Calculated band gap and lattice parameter a of crystals of space group P6_3/mmc that contain oxygen

The table lists the band gap and lattice parameter a of 6 crystals of space group P6_3/mmc that contain oxygen, calculated with PBEsol in the unnamed plane-wave code.

<table>
<tr><th>crystal</th><th>band gap (eV)</th><th>a (Å)</th></tr>
<tr><td>NiAgO2</td><td>0.00</td><td>2.902</td></tr>
<tr><td>KCrO2</td><td>1.04</td><td>3.050</td></tr>
<tr><td>LiNbO2</td><td>1.66</td><td>2.892</td></tr>
<tr><td>Li2O2</td><td>2.20</td><td>3.123</td></tr>
<tr><td>CuScO2</td><td>2.33</td><td>3.203</td></tr>
<tr><td>LuAlO3</td><td>3.41</td><td>3.366</td></tr>
</table>

In most cases the lattice parameter a is larger where the band gap is larger. Compared with NiAgO2, LiNbO2 has a larger band gap (1.66 eV against 0.00 eV), while its lattice parameter a is smaller (2.892 Å against 2.902 Å). LuAlO3 has the largest lattice parameter a in the table (3.366 Å), and LiNbO2 has the smallest lattice parameter a (2.892 Å).